The table below lists bulk modulus and Young's modulus for 12 crystals that contain germanium, all calculated with PET-OMat-S+D3(BJ) in UPET.

| crystal | bulk modulus (GPa) | Young's modulus (GPa) |
|---|---|---|
| GeSn3S8 (I-42m) | 31.16 | 40 |
| Zr3Ge3N8 (Imm2) | 177.10 | 196 |
| TiGeTe6 (C2/m) | 27.62 | 39 |
| GeSnSb4Se8 (Cm) | 40.55 | 45 |
| Ge3SeS5 (P3m1) | 43.89 | 52 |
| GeSnSeS3 (P3m1) | 40.79 | 55 |
| Si2GeN4 (P2_1/m) | 216.50 | 264 |
| SiGeP2 (Cm) | 28.98 | 62 |
| TiPtGe (half-Heusler) | 159.94 | 134 |
| Si2Ge3Sn (Imm2) | 65.26 | 104 |
| SiGeSn2 (R3m) | 51.05 | 80 |
| Mg2Ge2Sb3As (C2) | 44.62 | 50 |

In most cases the crystal with the higher Young's modulus also has the higher bulk modulus. Compare SiGeP2 with Mg2Ge2Sb3As: Young's modulus is 62 GPa and 50 GPa, bulk modulus is 28.98 GPa and 44.62 GPa. So SiGeP2 has the higher Young's modulus but the lower bulk modulus. The Young's modulus runs from 39 GPa for TiGeTe6 up to 264 GPa for Si2GeN4.

These results don't settle whether each crystal can be made. Some of them exist only on paper.